### Crystals of space group Cm: volume per atom, minimum direct gap and density

For 14 crystals of space group Cm, we calculated the volume per atom, minimum direct gap and density with r2SCAN in VASP 6.6.1, and the results are listed in the table.

```json
[
  {"crystal": "Al5InP6", "volume per atom (Å³)": 21.3, "minimum direct gap (eV)": 1.876, "density (g/cm³)": 2.83},
  {"crystal": "LaBi3O8", "volume per atom (Å³)": 14.9, "minimum direct gap (eV)": 1.559, "density (g/cm³)": 8.28},
  {"crystal": "Ge2Bi2Se5", "volume per atom (Å³)": 28.2, "minimum direct gap (eV)": 0.603, "density (g/cm³)": 6.27},
  {"crystal": "Al2InBiP2", "volume per atom (Å³)": 25.4, "minimum direct gap (eV)": 0.925, "density (g/cm³)": 4.78},
  {"crystal": "InGe2SbTe5", "volume per atom (Å³)": 31.9, "minimum direct gap (eV)": 0.471, "density (g/cm³)": 5.91},
  {"crystal": "Nb2O5", "volume per atom (Å³)": 12.8, "minimum direct gap (eV)": 3.061, "density (g/cm³)": 4.92},
  {"crystal": "In4TeSe2S", "volume per atom (Å³)": 29.1, "minimum direct gap (eV)": 0.695, "density (g/cm³)": 5.54},
  {"crystal": "YScInN3", "volume per atom (Å³)": 13.0, "minimum direct gap (eV)": 1.732, "density (g/cm³)": 6.20},
  {"crystal": "Li2HgSnSe3S", "volume per atom (Å³)": 25.3, "minimum direct gap (eV)": 1.344, "density (g/cm³)": 4.94},
  {"crystal": "Hf2Sn2TeS7", "volume per atom (Å³)": 24.7, "minimum direct gap (eV)": 0.218, "density (g/cm³)": 5.30},
  {"crystal": "ZnInAgTe3", "volume per atom (Å³)": 32.1, "minimum direct gap (eV)": 0.533, "density (g/cm³)": 5.78},
  {"crystal": "Ta2Nb4O15", "volume per atom (Å³)": 12.9, "minimum direct gap (eV)": 3.198, "density (g/cm³)": 5.98},
  {"crystal": "AlBN2", "volume per atom (Å³)": 8.7, "minimum direct gap (eV)": 3.345, "density (g/cm³)": 3.16},
  {"crystal": "Ga4InSb5", "volume per atom (Å³)": 30.1, "minimum direct gap (eV)": 0.224, "density (g/cm³)": 5.54}
]
```

The density runs from 2.83 g/cm³ for Al5InP6 up to 8.28 g/cm³ for LaBi3O8. Sorting the table by density does not put the minimum direct gap in any recognisable order.